**Minimum optical phonon frequency, bulk modulus and mean nearest-neighbour distance of crystals that contain iron**

Calculated minimum optical phonon frequency, bulk modulus and mean nearest-neighbour distance are given for 9 crystals that contain iron. The calculations were done with PET-OMat-S in UPET 0.3.1.

```
crystal             min. optical phonon at Γ (cm⁻¹)  bulk modulus (GPa)  mean nearest-neighbour distance (Å)
Mn2Fe2Ni5Pt (P4mm)                             55.8               162.3                               2.5225
Fe3Pd4Pt (Pmmm)                                56.0               142.5                               2.6802
Fe2Co2Pt3 (I4mm)                               57.0               192.5                               2.5648
Ga2FeS4 (P-42m)                                94.9                48.4                               2.3158
AlFeAsN (P3m1)                                 97.3                76.8                               2.0480
Mn7FeNi8 (Fmmm)                               102.0               158.5                               2.5008
MnFe2Co9 (P4/mmm)                             108.4               121.7                               2.4941
Fe2CoCu (P2/m)                                118.8               153.2                               2.5173
CrFeO3 (R32)                                  181.5               193.2                               2.0036
```

The bulk modulus ranges from 48.4 GPa for Ga2FeS4 to 193.2 GPa for CrFeO3. For these crystals, the bulk modulus cannot be told from the mean nearest-neighbour distance. No clear relation is found.